Listed here are 7 crystals of space group P-6m2 with their degrees of spin polarisation near the Fermi level. The values come from calculations with MS2, run in VASP. All structures were first relaxed with PBE. The column of mean atomic masses is taken from the formulas and not from the calculations.

```
crystal    mean atomic mass (u)  degree of spin polarisation (%)
Mn2PbSb                  109.71                             2.27
AlCo2Cu                   52.10                            13.29
AlCo2Ag                   63.18                            26.73
Co6WMo                    79.17                            27.40
AlCo2Ni                   50.89                            45.57
MgTiCu2O4                 32.91                            51.16
MnMoN2                    44.73                            53.29
```

Between Mn2PbSb, at 2.27 %, and MnMoN2, at 53.29 %, lie all other degrees of spin polarisation near the Fermi level of the table. Crystals with a higher mean atomic mass tend to have a lower degree of spin polarisation near the Fermi level. Co6WMo runs against this tendency: its mean atomic mass of 79.17 u is higher than that of AlCo2Cu (52.10 u), yet its degree of spin polarisation near the Fermi level, 27.40 %, is higher than the 13.29 % of AlCo2Cu.